## Calculated maximum shift of a host atom, defect formation energy and outward shift of the neighbours of nitrogen vacancies in crystals that contain nitrogen

Values of maximum shift of a host atom, defect formation energy and outward shift of the neighbours for 10 nitrogen vacancies in crystals that contain nitrogen are given below. They were calculated with UPET at the PET-OMat-S level.

| crystal | crystal structure | defect | max. shift of a host atom (Å) | defect formation energy (eV) | mean outward shift of neighbours (Å) |
|---|---|---|---|---|---|
| Y2ScAlN4 | R3m | N vacancy (site 1 of 8), cell of 47 atoms | 0.079 | 3.49 | 0.1 |
| Zr2AlN | P6_3/mmc | N vacancy, cell of 31 atoms | 0.050 | 4.17 | 0.0 |
| BN | I-4m2 | N vacancy, −2% biaxial strain in the (001) plane, cell of 31 atoms | 0.049 | 5.25 | 0.0 |
| Y3ScAl4In4N12 | P3m1 | N vacancy (site 1 of 6), cell of 23 atoms | 0.113 | 3.72 | 0.0 |
| Ti3WN4 | P-3m1 | N vacancy (next to 6 Ti), cell of 31 atoms | 0.105 | 3.21 | 0.0 |
| Sc5GaN6 | C2/m | N vacancy (site 2 of 2), cell of 35 atoms | 0.344 | 3.04 | 0.0 |
| Sc4AlInN6 | Cmmm | N vacancy (site 2 of 4), cell of 23 atoms | 0.317 | 1.69 | 0.0 |
| Sn3N4 | Fd-3m | N vacancy, cell of 27 atoms | 0.187 | 1.25 | 0.0 |
| ScAl5N6 | R3 | N vacancy (site 2 of 4), cell of 23 atoms | 0.057 | 4.19 | 0.0 |
| WN | WC type | N vacancy, cell of 35 atoms | 0.102 | 0.03 | 0.0 |

The defect formation energy ranges from 0.03 eV for the N vacancy in WN to 5.25 eV for the N vacancy in BN. Crystals with a higher defect formation energy mostly have a smaller maximum shift of a host atom. An exception: the N vacancy in Sc5GaN6 has a higher defect formation energy than the N vacancy in WN (3.04 eV against 0.03 eV), yet its maximum shift of a host atom of 0.344 Å is larger than the 0.102 Å of the N vacancy in WN. The defects are neutral. Their energies are for atoms exchanged with the pure elements.